## Computed work function and surface energy of films that contain copper

The table holds calculated work function and surface energy. It covers 7 films that contain copper. The method is PBE, and the program is Quantum ESPRESSO.

| crystal | crystal structure | film | work function (eV) | surface energy (J/m²) |
|---|---|---|---|---|
| ZnNiCuPt(110) | Pmm2 | 8.7 Å | 5.0 | 1.309 |
| Hf2Cu(001) | I4/mmm | 5.6 Å | 3.8 | 2.482 |
| NiCuRu(110) | I4mm | 7.3 Å | 4.8 | 2.200 |
| Al3Cu(111) | Cu3Au type | 9.1 Å | 4.1 | 0.745 |
| CrCuF4(100) | Cmmm | 10.1 Å | 5.5 | 0.701 |
| ZnCu2PbS4(100) | I-4 | 11.1 Å | 5.0 | 0.473 |
| CuSeS(100) | Pca2_1 | 6.0 Å | 5.3 | 0.177 |

Crystals with a higher surface energy mostly have a smaller work function. Compare ZnNiCuPt(110) with Al3Cu(111). The surface energy of ZnNiCuPt(110), 1.309 J/m², is higher than the 0.745 J/m² of Al3Cu(111). The work function of ZnNiCuPt(110), 5.0 eV, is larger than the 4.1 eV of Al3Cu(111). This goes against the tendency. The work function ranges from 3.8 eV for Hf2Cu(001) to 5.5 eV for CrCuF4(100).